This data set contains 8 crystals of space group Pnnm. For each, CP2K 2026.2 with PBE provides the calculated lattice parameter c, minimum optical phonon frequency and band gap.

```
crystal   c (Å)  min. optical phonon at Γ (cm⁻¹)  band gap (eV)
RuS2     3.6048                              157           0.65
RuSe2    3.7975                              123           0.61
RuP2     2.9139                              189           0.52
FeP2     2.7349                              210           0.43
FeSe2    3.6152                              144           0.37
RuTe2    4.0870                              101           0.28
PtAs2    3.9111                               93           0.00
IrTe2    4.1352                               74           0.00
```

The data show a tendency for the minimum optical phonon frequency to follow the band gap, so crystals with a larger band gap mostly show a higher minimum optical phonon frequency. RuS2 and FeP2 run against this tendency: RuS2 has the larger band gap (0.65 eV against 0.43 eV), yet its minimum optical phonon frequency is lower (157 cm⁻¹ against 210 cm⁻¹).

The band gap declines at each step of the series RuS2 0.65 eV, RuSe2 0.61 eV, RuTe2 0.28 eV, in which one element descends its group. For the 4 crystals that contain ruthenium, the band gap averages 0.52 eV, compared with 0.20 eV for the rest.